## Results for crystals of three elements: degree of spin polarisation near the Fermi level, density of states near the Fermi level and net spin moment per atom

The table lists 9 crystals of three elements with their degree of spin polarisation near the Fermi level, density of states near the Fermi level and net spin moment per atom. We calculated these values with PBE, using VASP. The geometries come from an earlier relaxation with PBEsol. Unlike the other columns, the mean atomic mass comes from the formula.

| crystal | degree of spin polarisation (%) | mean atomic mass (u) | DOS within 0.2 eV of the Fermi level (states/eV per atom) | net moment per atom (μB) |
|---|---|---|---|---|
| In2Co3Te2 (R-3m) | 42.84 | 94.5 | 0.9 | 0.311 |
| FeCoB2 (I-4m2) | 43.56 | 34.1 | 0.5 | 0.382 |
| LiMnAs (P4/nmm) | 26.01 | 45.6 | 0.6 | 0.541 |
| CrCd2Ge2 (Imm2) | 19.16 | 84.4 | 0.4 | 0.724 |
| LaCrGe2 (Cmcm) | 13.52 | 84.0 | 0.6 | 0.847 |
| FeCoNi6 (P4/mmm) | 75.60 | 58.4 | 1.3 | 1.047 |
| Mn2ZnAl (P4/mmm) | 47.48 | 50.6 | 0.7 | 1.266 |
| MnFe4Pt5 (P2/m) | 26.47 | 125.4 | 0.7 | 1.677 |
| Fe3CoPt2 (P3m1) | 50.35 | 102.8 | 1.2 | 1.679 |

Crystals with a higher density of states near the Fermi level tend to have a higher degree of spin polarisation near the Fermi level. The trend is not strict. An exception appears for MnFe4Pt5 and FeCoB2. Their densities of states near the Fermi level are 0.7 states/eV per atom and 0.5 states/eV per atom, so the density of states near the Fermi level of MnFe4Pt5 is higher. Their degrees of spin polarisation near the Fermi level are 26.47 % and 43.56 %, so the degree of spin polarisation near the Fermi level of MnFe4Pt5 is lower. Averaged over the 4 crystals that contain cobalt, the density of states near the Fermi level is 1.0 states/eV per atom. The other crystals give a mean of 0.6 states/eV per atom. FeCoNi6 has the highest density of states near the Fermi level in the table, at 1.3 states/eV per atom. CrCd2Ge2 has the lowest, at 0.4 states/eV per atom.